Table of maximum zone-centre phonon frequency without LO shift, transverse speed of sound and bulk modulus for crystals that contain yttrium

This table holds 15 crystals that contain yttrium. Its columns give the maximum zone-centre phonon frequency without LO shift, transverse speed of sound and bulk modulus. All values came from PET-OMAD-S calculations in UPET.

```
crystal             max. phonon at Γ, no LO shift (cm⁻¹)  transverse speed of sound (km/s)  bulk modulus (GPa)
YRh3C (Pm-3m)                                      365.9                               2.9               205.2
YSc2AlN4 (I4/mmm)                                  541.0                               5.3               195.4
YGa5N6 (P2/m)                                      663.3                               3.8               191.5
YInN2 (P4/nmm)                                     589.5                               3.8               159.9
YRu2Si2 (I4/mmm)                                   393.0                               3.2               147.7
YSc3Al2N6 (Cm)                                     706.5                               3.9               144.2
YAlInN3 (Cm)                                       718.4                               3.0               133.2
Y2AlInN4 (P3m1)                                    737.3                               2.4               124.4
YNi2 (cubic Laves)                                 266.7                               2.6               121.9
YOs4Sb12 (Im-3)                                    206.5                               2.1                96.9
YZn5 (P6/mmm)                                      248.8                               2.7                88.2
YAlAg2 (Heusler)                                   198.4                               1.5                86.6
YAgSb2 (P4/nmm)                                    165.5                               2.1                70.8
Y3Mg3Ag2Hg (Amm2)                                  268.2                               1.8                54.4
NaYS2 (R-3m)                                       272.6                               3.1                47.4
```

Bulk modulus and transverse speed of sound tended to rise together. A higher bulk modulus usually came with a higher transverse speed of sound. The tendency failed for YRh3C and YSc3Al2N6. YRh3C had a higher bulk modulus (205.2 GPa against 144.2 GPa). But its transverse speed of sound of 2.9 km/s was lower than the 3.9 km/s of YSc3Al2N6.